Listed below are density and minimum optical phonon frequency of 8 crystals of space group Fm-3m that contain indium. Every value was calculated with PBE using GPAW 26.7.0.

| crystal | density (g/cm³) | min. optical phonon at Γ (cm⁻¹) |
|---|---|---|
| Cs2InAuBr6 | 5.0 | -28.50 |
| Cs2InAgI6 | 4.8 | -32.90 |
| Cs2InCuBr6 | 4.7 | -59.15 |
| Cs2NaInF6 | 4.6 | 67.73 |
| Sr3In | 3.9 | 52.55 |
| Cs2InAgCl6 | 3.9 | 31.65 |
| Cs2LiInCl6 | 3.5 | 48.82 |
| Ca3In | 3.0 | 80.09 |

- At the top of the range, Cs2InAuBr6 reaches a density of 5.0 g/cm³. At the bottom stands Ca3In with 3.0 g/cm³.
- On the whole, the crystals with a higher density are those with a lower minimum optical phonon frequency, with some exceptions.
- Cs2InAuBr6 runs against this: its density is higher than that of Cs2InCuBr6 (5.0 g/cm³ against 4.7 g/cm³), yet its minimum optical phonon frequency, -28.50 cm⁻¹, is higher than the -59.15 cm⁻¹ of Cs2InCuBr6.
- In Cs2NaInF6 versus Cs2LiInCl6 the tendency breaks down too. Although Cs2NaInF6 has the higher density, at 4.6 g/cm³ against 3.5 g/cm³, the minimum optical phonon frequency of Cs2NaInF6 (67.73 cm⁻¹) is higher than that of Cs2LiInCl6 (48.82 cm⁻¹).

Where the table gives a phonon frequency below zero, that frequency is in fact imaginary, so the structure cannot be stable in this form.